Using VASP at the r2SCAN level, the mean nearest-neighbour distance, density and net spin moment per atom were computed for 8 crystals that contain manganese, and the table below reports them. Unlike the other columns, the mean atomic mass comes from the formula of each crystal rather than from the calculations.

| crystal | mean nearest-neighbour distance (Å) | mean atomic mass (u) | density (g/cm³) | net moment per atom (μB) |
|---|---|---|---|---|
| MnFeBi (P-62m) | 2.721 | 106.6 | 9.49 | 2.158 |
| Mn3MoO6 (R-3) | 1.971 | 35.7 | 5.12 | 1.500 |
| Mn2AlB2 (Cmmm) | 1.994 | 31.7 | 5.92 | 0.186 |
| MnPtSb (half-Heusler) | 2.689 | 123.9 | 10.31 | 1.383 |
| MnCr2O4 (spinel) | 2.003 | 31.8 | 4.94 | 0.143 |
| BaMn3O4 (Cmmm) | 2.069 | 45.8 | 4.94 | 1.469 |
| Mn3CrCo4Ge4 (C2/m) | 2.448 | 61.9 | 8.09 | 1.373 |
| MnNi3 (I4/mmm) | 2.505 | 57.8 | 8.54 | 1.403 |

As a broad tendency, the crystals with a higher mean atomic mass are also the ones with a higher density, though not in every case. The comparison between BaMn3O4 and Mn2AlB2 departs from this pattern, since BaMn3O4 has the higher mean atomic mass, 45.8 u against 31.7 u, while its density is lower, 4.94 g/cm³ against 5.92 g/cm³.

Density is the mean atomic mass divided by the volume per atom, so a crystal with heavier atoms can still be less dense if each atom has enough room. This is the case for BaMn3O4: its volume per atom is 15.387 Å³, while that of Mn2AlB2 is 8.895 Å³. If the crystals that contain oxygen are taken separately, their 3 values of density average 5.00 g/cm³, whereas the others average 8.47 g/cm³.